For 12 crystals that contain ruthenium, the volume per atom and density listed here come from calculations with AM05, carried out in Quantum ESPRESSO 7.5. The mean atomic mass listed in the table is not a result of the calculations. It follows directly from the chemical formula.

| crystal | volume per atom (Å³) | mean atomic mass (u) | density (g/cm³) |
|---|---|---|---|
| NiRuSi2 (P4/mmm) | 11.604 | 54.0 | 7.725 |
| Al3CoRu2 (P-3m1) | 12.571 | 57.0 | 7.530 |
| AlRu (CsCl type) | 13.158 | 64.0 | 8.080 |
| AlRu3 (Pm-3n) | 13.664 | 82.5 | 10.032 |
| RuSi (NiAs type) | 13.864 | 64.6 | 7.735 |
| RuP2 (Pnnm) | 14.198 | 54.3 | 6.355 |
| Zr2RuB (P6_3/mmc) | 15.900 | 73.6 | 7.685 |
| RuAs2 (Pnnm) | 16.553 | 83.6 | 8.390 |
| VRuSb (half-Heusler) | 17.696 | 91.3 | 8.563 |
| RuSi (zinc blende) | 18.156 | 64.6 | 5.906 |
| Zr2RuSi (P6_3/mmc) | 18.265 | 77.9 | 7.082 |
| RuSb2 (Pnnm) | 20.951 | 114.9 | 9.104 |

Broadly speaking, a larger volume per atom goes hand in hand with a higher mean atomic mass in this table. RuSi (zinc blende) and AlRu3 go against the tendency: RuSi (zinc blende) has the larger volume per atom of the two (18.156 Å³ against 13.664 Å³), while its mean atomic mass is lower (64.6 u against 82.5 u). Of all the crystals listed, RuSb2 has the largest volume per atom, namely 20.951 Å³, and NiRuSi2 the smallest, namely 11.604 Å³.